The following table holds calculated formation energy, density and volume per atom for 14 crystals that contain niobium. The calculations used PBEsol and were run in VASP. The column of mean atomic mass follows from the chemical formula and was not calculated.

| crystal | formation energy (eV/atom) | mean atomic mass (u) | density (g/cm³) | volume per atom (Å³) |
|---|---|---|---|---|
| NbPb2PO6 (Pmm2) | -1.7670 | 63.4 | 7.56 | 13.94 |
| Ta2NbWGe8 (Pmmm) | -0.2451 | 101.6 | 10.79 | 15.64 |
| NbW2Si5Ge (Cm) | -0.4355 | 74.8 | 8.90 | 13.96 |
| Zr2NbCN2 (Immm) | -1.4572 | 52.6 | 7.52 | 11.60 |
| Hf4TaNb2C7 (Cm) | -0.8995 | 83.2 | 11.88 | 11.63 |
| ZrHfNb2Si8 (Imm2) | -0.5929 | 56.7 | 6.12 | 15.37 |
| NbAlTlAs2 (P-4m2) | -0.0526 | 94.8 | 6.70 | 23.50 |
| ScNbSi4 (I4/mmm) | -0.2465 | 41.7 | 4.05 | 17.10 |
| NbVBi2O8 (I-4m2) | -2.0788 | 57.5 | 6.40 | 14.91 |
| TiNb2Re (P2/m) | -0.1704 | 105.0 | 10.79 | 16.15 |
| HfTiNb2O8 (Pm) | -2.9944 | 45.0 | 6.48 | 11.53 |
| TiTaNb2O8 (Pmmm) | -2.7896 | 45.2 | 6.58 | 11.41 |
| Ti2NbN3 (Cmmm) | -1.7095 | 38.4 | 6.55 | 9.74 |
| HfNb4N5 (Immm) | -1.3920 | 62.0 | 9.64 | 10.69 |

On the whole, a higher density goes with a higher mean atomic mass. Compare HfNb4N5 and NbAlTlAs2: the first has the higher density, 9.64 g/cm³ against 6.70 g/cm³, but its mean atomic mass is lower, 62.0 u against 94.8 u.

Since density is mean atomic mass over volume per atom, NbAlTlAs2 can fall below HfNb4N5 in density despite its heavier atoms. Its atoms occupy more room, at 23.50 Å³ compared with 10.69 Å³. The mean density is 9.75 g/cm³ for the 3 crystals that contain tantalum and 7.34 g/cm³ for the others. Similar densities, 6.70 g/cm³ and 6.58 g/cm³, go with clearly different mean atomic masses in NbAlTlAs2 and TiTaNb2O8: 94.8 u and 45.2 u. No crystal here exceeds Hf4TaNb2C7 in density, and none falls below ScNbSi4. Some of these crystals exist only on paper, and calculations of this kind do not reveal which of them can be made.